Crystals of four elements: volume per atom and maximum atomic spin moment

The table below lists the volume per atom and maximum atomic spin moment of 9 crystals of four elements. All values were calculated with PBE in VASP 6.6.1.

```
crystal	volume per atom (Å³)	max. spin moment of an atom (μB)
Rb2KFeF6 (Fm-3m)	18.4	4.16
Mg3V9FeSi5 (P-62m)	14.7	0.34
Fe2Ni8PdPt (P2/m)	11.9	2.95
La4CrGa6Ge6 (Im-3m)	20.9	2.15
Nb3CrCo2B (Fd-3m)	13.7	0.01
YTi2Co3Si3 (Amm2)	14.2	0.00
Y6MnCoSn (Immm)	25.7	1.25
SrCoIrAs2 (P3_221)	19.5	0.00
SrRu2PbO6 (Imm2)	12.6	1.29
```

The volume per atom does not appear to depend in any clear way on the maximum atomic spin moment for these crystals. At 25.7 Å³, Y6MnCoSn tops the table in volume per atom, while Fe2Ni8PdPt sits at the bottom with 11.9 Å³.